### Crystals of space group P-3m1 and their density of states near the Fermi level and degree of spin polarisation near the Fermi level

For 11 crystals of space group P-3m1 we ran LDA calculations in FLEUR MaX-R8.1. The table shows the resulting density of states near the Fermi level and degree of spin polarisation near the Fermi level. The geometries come from an earlier relaxation with PBE. Unlike the other columns, the mean atomic mass is taken from the formula and not from the calculations.

| crystal | mean atomic mass (u) | DOS within 0.2 eV of the Fermi level (states/eV per atom) | degree of spin polarisation (%) |
|---|---|---|---|
| NaVS2 | 34.51 | 1.11 | 92.8 |
| VMnP2 | 41.96 | 0.82 | 6.6 |
| MnMoP2 | 53.21 | 0.53 | 1.6 |
| TaMnP2 | 74.46 | 0.59 | 7.3 |
| Co2Pd | 74.76 | 0.92 | 60.5 |
| HfMnIn2Si2 | 86.54 | 0.72 | 29.1 |
| CaMn3Te4 | 89.41 | 0.74 | 8.2 |
| Mn3CoTe4 | 91.77 | 1.10 | 33.2 |
| Mn3ZnTe4 | 92.57 | 0.75 | 17.7 |
| Mn3CdTe4 | 98.45 | 0.79 | 13.2 |
| Mn3HgTe4 | 109.48 | 0.69 | 7.3 |

- The highest degree of spin polarisation near the Fermi level in the table belongs to NaVS2 (92.8 %). The lowest degree of spin polarisation near the Fermi level belongs to MnMoP2 (1.6 %).
- If you compare pairs of crystals, the one with the higher density of states near the Fermi level mostly also has the higher degree of spin polarisation near the Fermi level.
- An example that breaks the pattern: VMnP2 (density of states near the Fermi level 0.82 states/eV per atom, degree of spin polarisation near the Fermi level 6.6 %) and HfMnIn2Si2 (density of states near the Fermi level 0.72 states/eV per atom, degree of spin polarisation near the Fermi level 29.1 %). Although the density of states near the Fermi level of VMnP2 is higher, its degree of spin polarisation near the Fermi level is lower.